# Calculated values of density of states near the Fermi level, surface energy and work function, films with (100) faces that contain sulfur

Values of density of states near the Fermi level, surface energy and work function were calculated for 10 films with (100) faces that contain sulfur using PBEsol in the unnamed code and are tabulated here.

| crystal | crystal structure | film | DOS within 0.2 eV of the Fermi level (states/eV per atom) | surface energy (J/m²) | work function (eV) |
|---|---|---|---|---|---|
| Cu2PS4(100) | I-42m | 13.3 Å | 0.85 | 0.359 | 5.8 |
| Cu2GeSe2S(100) | Imm2 | 11.7 Å | 0.43 | 0.406 | 5.2 |
| Cu2GeS3(100) | Imm2 | 5.6 Å | 0.29 | 0.479 | 5.2 |
| CuAsS(100) | Pnma | 16.9 Å | 0.07 | 0.487 | 4.3 |
| TaNb3S8(100) | Cmmm | 12.7 Å | 0.55 | 0.493 | 5.0 |
| Cd2SeS(100) | P4/nmm | 6.0 Å | 0.30 | 0.736 | 4.9 |
| Sr2FeCuSO3(100) | P4/nmm | 9.6 Å | 0.28 | 0.887 | 3.4 |
| Sr2CoCu2S2O2(100) | I4/mmm | 5.7 Å | 0.33 | 0.951 | 3.6 |
| CoSbS(100) | Pmn2_1 | 5.4 Å | 0.89 | 1.304 | 4.8 |
| Pd4S(100) | P-42_1c | 10.2 Å | 0.83 | 1.670 | 4.9 |

Of the crystals in the table, Cu2PS4(100) has the largest work function, at 5.8 eV, and Sr2FeCuSO3(100) has the smallest work function, at 3.4 eV. In general, a higher surface energy goes with a smaller work function in this table. One exception is Pd4S(100) compared with Sr2FeCuSO3(100). Its surface energy of 1.670 J/m² exceeds the 0.887 J/m² of Sr2FeCuSO3(100), while its work function of 4.9 eV is larger than the 3.4 eV of Sr2FeCuSO3(100).